Calculated volume per atom and band gap for crystals of space group Fm-3m that contain antimony

Using GPAW 26.7.0 with LDA, we computed the volume per atom and band gap of 9 crystals of space group Fm-3m that contain antimony. The table summarizes the results.

```
crystal,volume per atom (Å³),band gap (eV)
Ba2LaSbS6,26.52,0.231
Ba2TaSbO6,14.84,1.628
Ba2SbPS6,22.33,0.000
Cs2AgSbCl6,27.95,0.941
Cs2NbSbO6,13.34,1.567
Ba2SbAsS6,23.43,0.000
Li3Sb,16.38,0.764
Ba2ScSbS6,23.53,0.000
Cu3Sb,13.94,0.000
```

Averaged over the 4 entries that contain sulfur, the band gap is 0.058 eV. For the rest it is 0.980 eV. Comparing volume per atom with band gap across the table reveals no clear pattern.

LDA usually gives volumes slightly smaller than measured, and so densities slightly too high.